Calculated Debye temperature, density and volume per atom for crystals of three elements

The table below lists the Debye temperature, density and volume per atom of 9 crystals of three elements, all calculated with MACE-MPA-0 in MACE 0.3.16.

```
crystal           elastic Debye temperature (K)  density (g/cm³)  volume per atom (Å³)
WMoN2 (P6_3/mmc)                          631.5           12.882                  9.92
ScFeO3 (R3c)                              591.3            4.365                 11.32
Co3NiRu3 (R3m)                            509.3           10.221                 12.50
Nb3CN2 (Amm2)                             497.0            7.462                 11.82
TiAl3Co2 (P-3m1)                          422.9            4.990                 13.68
PdPtW (Imm2)                              367.0           17.534                 15.32
Al2In3As5 (Imm2)                          256.7            4.766                 26.93
Pb6Se5S (C2/m)                            180.2            7.773                 29.73
TlAgS (Pnma)                              122.5            7.404                 25.74
```

Crystals with a larger volume per atom mostly show a lower Debye temperature, with some exceptions. Comparing Co3NiRu3 and Nb3CN2 shows an exception. The volume per atom is larger for Co3NiRu3 (12.50 Å³) than for Nb3CN2 (11.82 Å³). The Debye temperature, however, is higher for Co3NiRu3 (509.3 K) than for Nb3CN2 (497.0 K). The Debye temperature is highest for WMoN2 and lowest for TlAgS, at 631.5 K and 122.5 K respectively.